Below are 13 crystals of three elements. For each, the band gap and volume per atom were calculated. The calculations used r2SCAN+D4 in the unnamed code.

```json
[
  {"crystal": "MgCd5As4 (P-42m)", "band gap (eV)": 0.0, "volume per atom (Å³)": 25.177},
  {"crystal": "In3Sb2As (I-4m2)", "band gap (eV)": 0.0, "volume per atom (Å³)": 32.559},
  {"crystal": "LiBeN (P2_1/c)", "band gap (eV)": 3.2, "volume per atom (Å³)": 8.307},
  {"crystal": "Na3LiF4 (Pm-3m)", "band gap (eV)": 7.7, "volume per atom (Å³)": 11.243},
  {"crystal": "Al2In3As5 (I-4m2)", "band gap (eV)": 0.9, "volume per atom (Å³)": 25.840},
  {"crystal": "BaSrO4 (Cmmm)", "band gap (eV)": 3.1, "volume per atom (Å³)": 15.244},
  {"crystal": "Al4Se3S (P3m1)", "band gap (eV)": 1.6, "volume per atom (Å³)": 24.304},
  {"crystal": "AlGa3O6 (R3)", "band gap (eV)": 4.3, "volume per atom (Å³)": 9.272},
  {"crystal": "MgCdTe2 (Pmc2_1)", "band gap (eV)": 2.1, "volume per atom (Å³)": 34.117},
  {"crystal": "MgZnO2 (P4/mmm)", "band gap (eV)": 2.4, "volume per atom (Å³)": 9.445},
  {"crystal": "B3PN2 (Cmc2_1)", "band gap (eV)": 3.3, "volume per atom (Å³)": 7.636},
  {"crystal": "GaAgO2 (P3m1)", "band gap (eV)": 0.0, "volume per atom (Å³)": 13.136},
  {"crystal": "CaCu2S2 (P-3m1)", "band gap (eV)": 1.7, "volume per atom (Å³)": 16.875}
]
```

3 crystals in the table contain arsenic. Their mean band gap is 0.3 eV. The others average 2.9 eV. Crystals with a larger band gap mostly have a smaller volume per atom. MgCdTe2 and GaAgO2 break the tendency. With 2.1 eV, the band gap of MgCdTe2 is larger than the 0.0 eV of GaAgO2. Its volume per atom, 34.117 Å³, is larger than the 13.136 Å³ of GaAgO2.